## Table of lattice parameter b and maximum zone-centre phonon frequency without LO shift for crystals of space group Immm that contain nitrogen

All entries in the table come from PET-OMAD-S calculations in UPET and give the lattice parameter b and maximum zone-centre phonon frequency without LO shift of 12 crystals of space group Immm that contain nitrogen.

| crystal | b (Å) | max. phonon at Γ, no LO shift (cm⁻¹) |
|---|---|---|
| Hf3GaN2 | 5.0335 | 518.42 |
| Sc3Al2N5 | 4.3881 | 699.52 |
| Hf3C2N | 4.5678 | 641.21 |
| Nb5C2N3 | 4.3861 | 665.85 |
| Zr2Nb3CN4 | 4.4312 | 646.42 |
| ZrTi2N3 | 4.3464 | 586.66 |
| La3Ge2N3O4 | 3.8489 | 816.88 |
| Zr2Hf3N5 | 4.5187 | 561.38 |
| La2Sc3N5 | 4.6245 | 586.31 |
| ZrV4N5 | 4.1652 | 700.39 |
| Lu2Sc3N5 | 4.5537 | 610.54 |
| La3Si2N3O4 | 3.7071 | 929.94 |

Crystals with a higher maximum zone-centre phonon frequency without LO shift tend to have a smaller lattice parameter b. Compared with ZrTi2N3, Zr2Nb3CN4 has a higher maximum zone-centre phonon frequency without LO shift (646.42 cm⁻¹ versus 586.66 cm⁻¹) and yet a larger lattice parameter b (4.4312 Å versus 4.3464 Å). The comparison of Hf3C2N with Zr2Hf3N5 also runs against the tendency. Hf3C2N has a higher maximum zone-centre phonon frequency without LO shift, 641.21 cm⁻¹ compared with 561.38 cm⁻¹, while its lattice parameter b, 4.5678 Å, is larger than that of Zr2Hf3N5, 4.5187 Å. The 3 crystals that contain hafnium have a mean lattice parameter b of 4.7067 Å, the others one of 4.2724 Å. Hf3GaN2 has the largest lattice parameter b (5.0335 Å) and La3Si2N3O4 the smallest lattice parameter b (3.7071 Å).